Films that contain silicon compared by density of states near the Fermi level and surface energy

The table collects PBE results from the unnamed code for the density of states near the Fermi level and surface energy of 9 films that contain silicon.

| crystal | crystal structure | film | DOS within 0.2 eV of the Fermi level (states/eV per atom) | surface energy (J/m²) |
|---|---|---|---|---|
| ZrTiSi2(010) | Pmn2_1 | 6.8 Å | 0.58 | 2.37 |
| Y2AlSi2(100) | Immm | 6.1 Å | 0.74 | 1.41 |
| CoIrSi4(101) | P4/mmm | 6.4 Å | 0.49 | 1.12 |
| HfSi(100) | Pnma | 3.4 Å | 0.86 | 2.36 |
| CaSi2(11-20) | R-3m | 5.8 Å | 0.44 | 0.78 |
| Zr3VRu3Si2(10-10) | P-62m | 11.5 Å | 0.88 | 2.55 |
| TiTaSi4(110) | C2/m | 10.3 Å | 0.49 | 1.66 |
| NiPdSi2(001) | P2_1/m | 11.9 Å | 0.44 | 1.65 |
| ZrHfSi2(100) | P2_1/m | 5.3 Å | 0.61 | 1.76 |

The surface energy mostly increases along with the density of states near the Fermi level: a higher density of states near the Fermi level usually comes with a higher surface energy. Compared with ZrTiSi2(010), Y2AlSi2(100) has a higher density of states near the Fermi level (0.74 states/eV per atom against 0.58 states/eV per atom) but a lower surface energy (1.41 J/m² against 2.37 J/m²), contrary to the trend. Another exception involves CoIrSi4(101) and NiPdSi2(001). The density of states near the Fermi level of CoIrSi4(101) is higher, at 0.49 states/eV per atom compared with 0.44 states/eV per atom, but its surface energy of 1.12 J/m² is lower than the 1.65 J/m² of NiPdSi2(001).